## Calculated maximum shift of a host atom and outward shift of the neighbours for point defects in crystals that contain arsenic

The table below lists the maximum shift of a host atom and outward shift of the neighbours of 8 point defects in crystals that contain arsenic. All values were calculated with LDA in CP2K.

```
crystal      crystal structure                                                   defect  max. shift of a host atom (Å)  mean outward shift of neighbours (Å)
AsP                          –  As-on-P antisite (site 3 of 3), sheet, cell of 36 atoms                            0.1                                   0.1
As2Te3                    C2/m               Te vacancy (site 2 of 3), cell of 29 atoms                            0.8                                   0.2
GaAlAs2                     Cm               As vacancy (site 4 of 4), cell of 35 atoms                            0.4                                  -0.2
Al3BAs2P2                 P3m1       As-on-Al antisite (next to 4 As), cell of 32 atoms                            0.1                                   0.1
Al4SbAs2P                P-42m                      As-on-Sb antisite, cell of 64 atoms                            0.1                                  -0.1
AlGa5Sb2As4                 Cm               Ga vacancy (site 4 of 5), cell of 23 atoms                            0.2                                  -0.2
Ga5InSb4As2               P3m1               Sb vacancy (site 4 of 4), cell of 35 atoms                            0.6                                  -0.4
Al3In3As5P                P3m1        As-on-In antisite (site 3 of 3), cell of 36 atoms                            0.1                                   0.0
```

Of all the crystals in the table, the Te vacancy in As2Te3 had the largest outward shift of the neighbours (0.2 Å), and the Sb vacancy in Ga5InSb4As2 had the smallest outward shift of the neighbours (-0.4 Å). Across the table, the maximum shift of a host atom did not follow the outward shift of the neighbours in any clear way.